### Table of films that contain sulfur with their ionisation energy and mean nearest-neighbour distance

Each row of the table belongs to one of 6 films that contain sulfur and shows its ionisation energy and mean nearest-neighbour distance, as VASP calculates them with PBEsol.

| crystal | crystal structure | film | ionisation energy (eV) | mean nearest-neighbour distance (Å) |
|---|---|---|---|---|
| MgZnHgS3(11-20) | P3m1 | 4.0 Å | 6.35 | 2.28 |
| MgZn3Cd2S6(10-10) | P31m | 17.6 Å | 6.11 | 2.35 |
| Mg4TeSeS2(11-20) | P3m1 | 6.3 Å | 5.74 | 2.45 |
| Mg3HgTe2S2(11-20) | P3m1 | 4.3 Å | 5.89 | 2.48 |
| PbS(110) | rock salt | 12.5 Å | 4.57 | 2.76 |
| Pb4Te3S(100) | C2/m | 7.3 Å | 5.00 | 2.95 |

- Crystals with a larger mean nearest-neighbour distance mostly have a lower ionisation energy.
- The tendency does not hold for Mg3HgTe2S2(11-20) and Mg4TeSeS2(11-20). Although Mg3HgTe2S2(11-20) has a larger mean nearest-neighbour distance (2.48 Å against 2.45 Å), its ionisation energy is higher than that of Mg4TeSeS2(11-20) (5.89 eV against 5.74 eV).
- Of all entries, Pb4Te3S(100) has the largest mean nearest-neighbour distance, at 2.95 Å, and MgZnHgS3(11-20) the smallest mean nearest-neighbour distance, at 2.28 Å.